# Computed formation energy, density and mean nearest-neighbour distance for a set of crystals of space group R-3m

The following table contains calculated values of formation energy, density and mean nearest-neighbour distance for 9 crystals of space group R-3m. The calculations were carried out in UPET with PET-OMat-S.

| crystal | formation energy (eV/atom) | density (g/cm³) | mean nearest-neighbour distance (Å) |
|---|---|---|---|
| Pt4GeTe5 | −0.16 | 10.984 | 2.7962 |
| Zr2VMn4W | −0.09 | 9.258 | 2.6323 |
| CdPbSe2 | −0.52 | 7.410 | 2.9441 |
| InAgSeS | −0.34 | 6.400 | 2.7608 |
| Sc5In2N7 | −1.32 | 5.484 | 2.2789 |
| Ge2SeS | −0.20 | 4.971 | 2.7644 |
| Ba2PI | −1.50 | 4.332 | 3.3510 |
| Ti5Al2C3 | −0.78 | 4.123 | 2.2631 |
| Al7Ag | −0.01 | 3.718 | 2.8248 |

A clear link between formation energy and density is not apparent in this set of crystals. The formation energy ranges from −1.50 eV/atom for Ba2PI to −0.01 eV/atom for Al7Ag.